Using rev-vdW-DF2 as implemented in VASP, we obtain the density, formation energy and volume per atom of 17 crystals that contain tantalum, shown in the table. The mean atomic mass follows from the formula alone and is not a result of the calculations.

```
crystal              density (g/cm³)  formation energy (eV/atom)  volume per atom (Å³)  mean atomic mass (u)
Ta2Te (P4/nmm)                 12.54                      -0.198                21.600                   163
Ta2Al3Pt (P6_3/mmc)            11.42                      -0.609                15.465                   106
TaPbC2 (P3m1)                  10.15                       0.857                16.863                   103
TaRuPb2O6 (Pmm2)               10.09                      -1.813                13.042                    79
TaPt2Te3Se3 (P3m1)              9.09                      -0.374                24.158                   132
Ta2W2Se7S (P3m1)                8.66                      -0.720                21.012                   110
Hf2TaNbTe8 (C2/m)               8.20                      -0.573                27.883                   138
HfTaSe4 (P2/m)                  8.10                      -1.047                23.082                   113
Ta3MoSe8 (Imm2)                 8.09                      -0.769                21.732                   106
TaSeS (R3m)                     7.82                      -1.002                20.678                    97
TaCrTe4 (P2/m)                  7.74                      -0.216                26.590                   124
TaCrTe4 (Pmn2_1)                7.73                      -0.224                26.627                   124
Hf2TaTe3S3 (Cm)                 7.62                      -1.059                24.622                   113
TaMo3Te6S2 (P-6m2)              7.60                      -0.393                23.644                   108
TiTaTe3Se (P3m1)                7.37                      -0.565                25.923                   115
ZrHfTaNbSe8 (P2/m)              7.03                      -1.062                23.124                    98
TaNbCr2Se8 (Pm)                 6.49                      -0.635                21.540                    84
```

The volume per atom ranges from 13.042 Å³ for TaRuPb2O6 to 27.883 Å³ for Hf2TaNbTe8. The volume per atom and the mean atomic mass follow a common tendency, with a larger volume per atom generally going with a higher mean atomic mass. Compared with Ta2Te, Hf2TaTe3S3 has a larger volume per atom (24.622 Å³ against 21.600 Å³) but a lower mean atomic mass (113 u against 163 u), contrary to the trend. ZrHfTaNbSe8 also departs from the trend. It has the larger volume per atom (23.124 Å³ against 21.012 Å³ for Ta2W2Se7S), yet its mean atomic mass is lower (98 u against 110 u). Crystals that contain tellurium, 8 in number, reach a mean volume per atom of 25.131 Å³, while the others reach 19.615 Å³.